Calculated maximum atomic spin moments for crystals of four elements

Calculations with r2SCAN in VASP gave the maximum atomic spin moments of 13 crystals of four elements, which are collected in the table. Structural relaxation had been carried out earlier with PBE+U, not with the method of these calculations. The mean atomic mass requires no calculation of the kind described here. It is fixed by the formula.

\begin{tabular}{lrr}
\hline
crystal & mean atomic mass (u) & max. spin moment of an atom (μB) \\
\hline
RbLaV2O7 (P4/mmm) & 40 & 0.00 \\
SrVGe2O7 (Cmcm) & 36 & 1.05 \\
Y2NiSi4O12 (C2/m) & 28 & 1.73 \\
LiVAg2O4 (Pmn2\_1) & 42 & 0.00 \\
LiLu4FeO8 (Cmmm) & 64 & 4.04 \\
Rb3LiV2O7 (C222\_1) & 37 & 0.00 \\
VZnAgF6 (P-31c) & 38 & 1.85 \\
NaLiCoO2 (P2\_1/c) & 24 & 2.52 \\
MnCdCuF6 (P-31c) & 38 & 4.53 \\
Cr5Ag2Ge4O14 (P1) & 40 & 3.67 \\
NaTi3MnO8 (Cm) & 27 & 3.71 \\
CsCrAs2O7 (P-1) & 41 & 2.86 \\
Mn2SeO4F2 (C2/c) & 32 & 4.60 \\
\hline
\end{tabular}

A mean maximum atomic spin moment of 0.58 μB is found for the 5 crystals that contain vanadium, and one of 3.46 μB for the others. A plot of the maximum atomic spin moment against the mean atomic mass for these crystals would show no clear trend.